Below are the elastic constant C12 and estimated Vickers hardness of 9 crystals that contain boron. None of these numbers are measured. They come from PET-OMAD-S calculations done in UPET.

| crystal | structure | C12 (GPa) | estimated Vickers hardness (GPa) |
|---|---|---|---|
| Al3Ga2BN6 | P3m1 | 198.94 | 11 |
| B5As2P3 | R3m | 69.63 | 18 |
| AlB3P4 | P3m1 | 61.45 | 13 |
| GaBSbP | P3m1 | 60.05 | 9 |
| AlBSbP | P3m1 | 58.30 | 7 |
| InB2SbP2 | P3m1 | 53.62 | 7 |
| Ga2BAs3 | P3m1 | 47.96 | 7 |
| Ga2BSbAs2 | I-4m2 | 45.88 | 6 |
| InBAs2 | R3m | 40.86 | 5 |

Al3Ga2BN6 has the highest elastic constant C12, at 198.94 GPa, while InBAs2 has the lowest, at 40.86 GPa. In most cases, a crystal whose estimated Vickers hardness is higher also has an elastic constant C12 that is higher. B5As2P3 and Al3Ga2BN6 are a case where the trend breaks. Although B5As2P3 has the higher estimated Vickers hardness, at 18 GPa versus 11 GPa, its elastic constant C12 is lower, at 69.63 GPa versus 198.94 GPa.

It is worth remembering that a calculation of this type cannot say whether a crystal can be made. Some of the ones listed here exist only on paper.